Single layers that contain sulfur and their calculated band gap and mean nearest-neighbour distance

The following table presents calculated values of the band gap and mean nearest-neighbour distance for 6 single layers that contain sulfur. The calculations were performed in GPAW 26.7.0 with WC.

| crystal | band gap (eV) | mean nearest-neighbour distance (Å) |
|---|---|---|
| Al2SeS | 1.99 | 2.38 |
| Al6Te3Se2S | 1.33 | 2.51 |
| PdS2 | 1.27 | 2.17 |
| BiSbS3 | 0.77 | 2.72 |
| Fe4SeS3 | 0.00 | 2.17 |
| ZrSnTe2S2 | 0.00 | 2.65 |

No clear connection between the mean nearest-neighbour distance and the band gap can be discerned in these data.